The table lists the degree of spin polarisation near the Fermi level, density of states near the Fermi level and net spin moment per atom of 9 crystals that contain chromium. All values were calculated with revTPSS in VASP. Before these calculations, the structures had been relaxed with PBEsol.

| crystal | structure | degree of spin polarisation (%) | DOS within 0.2 eV of the Fermi level (states/eV per atom) | net moment per atom (μB) |
|---|---|---|---|---|
| NbCrN2 | P4/mmm | 0.25 | 0.44 | 0.6 |
| Cr2Cu2AsP | P4mm | 0.86 | 0.40 | 0.0 |
| Cr4AlSnC2 | P-6m2 | 14.77 | 0.88 | 0.1 |
| Cr3Fe3Sn2 | P-6m2 | 27.25 | 0.66 | 0.9 |
| NbCrCN | R3m | 37.03 | 0.26 | 0.5 |
| ZrCrCN | P4/mmm | 47.71 | 0.35 | 0.7 |
| Cr3PtTe3Se | P3m1 | 49.56 | 0.53 | 1.2 |
| Li2CrO2 | P-3m1 | 50.29 | 0.27 | 0.4 |
| HfCrC2 | P4/mmm | 63.24 | 0.54 | 0.4 |

The degree of spin polarisation near the Fermi level and the density of states near the Fermi level show no clear relation in this table. Take the 3 crystals that contain nitrogen. Their density of states near the Fermi level is 0.35 states/eV per atom on average. The remaining crystals average 0.55 states/eV per atom. Cr4AlSnC2 has the highest density of states near the Fermi level in the table, 0.88 states/eV per atom. The lowest density of states near the Fermi level belongs to NbCrCN, with 0.26 states/eV per atom. The degree of spin polarisation near the Fermi level of Cr3PtTe3Se is 49.56 %, close to the 50.29 % of Li2CrO2. The density of states near the Fermi level, however, is 0.53 states/eV per atom for Cr3PtTe3Se and 0.27 states/eV per atom for Li2CrO2.